## Computed mean nearest-neighbour distance and basal-plane product of resistivity and mean free path for crystals that contain nickel

Here we collect mean nearest-neighbour distance and basal-plane product of resistivity and mean free path of 13 crystals that contain nickel, each value calculated with r2SCAN using the unnamed plane-wave code.

```
crystal     structure  mean nearest-neighbour distance (Å)  basal-plane product of resistivity and mean free path (×10⁻¹⁶ Ω m²)
Ta2Al3Ni         R-3m                                 2.59                                                                 16.5
Al3NiCu          P3m1                                 2.43                                                                 13.6
Al3CoNiPt        P4mm                                 2.50                                                                 12.1
BaZn2Ni           R3m                                 2.64                                                                 11.3
InNi3          I4/mmm                                 2.58                                                                 11.7
Al3Ni2Ru        P-3m1                                 2.50                                                                 10.8
In2Ni2SnSb      P-4m2                                 2.67                                                                 13.4
NiIrRu2          P3m1                                 2.57                                                                  5.7
NiRu             R-3m                                 2.57                                                                  4.6
Al3NiRu2        P-3m1                                 2.52                                                                 13.7
In2Ni3Cu        P-6m2                                 2.50                                                                 17.1
Al2NiCu        P4/mmm                                 2.50                                                                 10.2
YNi2Si2        I4/mmm                                 2.44                                                                 11.8
```

For the mean nearest-neighbour distance, In2Ni2SnSb leads the table with 2.67 Å, and Al3NiCu comes last with 2.43 Å. In this table the mean nearest-neighbour distance and the basal-plane product of resistivity and mean free path show no clear relation.